## Table of surface energy and mean nearest-neighbour distance for films that contain boron

The following table gives the surface energy and mean nearest-neighbour distance for 8 films that contain boron. The values are results of PET-MAD-S 1.6 calculations run in UPET.

| crystal | crystal structure | film | surface energy (J/m²) | mean nearest-neighbour distance (Å) |
|---|---|---|---|---|
| TiB(010) | Pnma | 9.1 Å | 3.27 | 2.019 |
| AlBP2(100) | C2/m | 11.7 Å | 0.71 | 1.992 |
| GaBP2(11-20) | P3m1 | 7.0 Å | 0.70 | 2.031 |
| Ir2B3(100) | C2/m | 5.2 Å | 1.79 | 1.990 |
| WMoB4(11-20) | R3m | 9.0 Å | 2.97 | 1.900 |
| ZrTaB2(10-10) | R-3m | 4.8 Å | 2.72 | 2.091 |
| ScNbB2(100) | Pmn2_1 | 9.5 Å | 2.88 | 2.074 |
| LaB6(110) | Pm-3m | 8.8 Å | 2.75 | 1.869 |

The highest surface energy in the table belongs to TiB(010) (3.27 J/m²), whereas the lowest surface energy is found for GaBP2(11-20) (0.70 J/m²). For the crystals considered here, the surface energy and the mean nearest-neighbour distance vary largely independently of each other.